Below are 8 crystals of four elements with their minimum optical phonon frequency, maximum zone-centre phonon frequency without LO shift, mean nearest-neighbour distance and formation energy. The values were calculated with MACE-MPA-0, using MACE.

```
crystal            min. optical phonon at Γ (cm⁻¹)  max. phonon at Γ, no LO shift (cm⁻¹)  mean nearest-neighbour distance (Å)  formation energy (eV/atom)
TiCuAgW (P4mm)                               64.04                                 188.2                               2.7194                        0.12
Zn3Cd3Te5S (Pmmm)                          -137.53                                 197.6                               2.8648                       -0.26
GeBiSbS4 (I-4m2)                           -189.90                                 232.6                               2.7497                       -0.17
CdSnAsP (R3m)                                52.40                                 306.8                               2.5497                       -0.11
Ti2V2SiGe (P4mm)                            133.68                                 363.4                               2.5590                       -0.64
Zr2NbW3N6 (P3m1)                             34.11                                 520.9                               2.2109                       -0.71
KScPb2O6 (Amm2)                             -58.56                                 594.5                               2.1875                       -1.59
BaPbSO6 (F-43m)                              34.57                                 644.9                               1.9145                       -1.25
```

In most cases, the crystal with the higher formation energy has the lower maximum zone-centre phonon frequency without LO shift. CdSnAsP and Zn3Cd3Te5S go against this. The formation energy of CdSnAsP is higher (-0.11 eV/atom against -0.26 eV/atom), but its maximum zone-centre phonon frequency without LO shift is higher (306.8 cm⁻¹ against 197.6 cm⁻¹). The formation energy ranges from -1.59 eV/atom for KScPb2O6 to 0.12 eV/atom for TiCuAgW. In the phonon table, negative frequencies stand for imaginary ones. Where one appears, the structure is not stable in this form. Calculations of this kind do not show whether all of these crystals can be made, and some of them exist only on paper.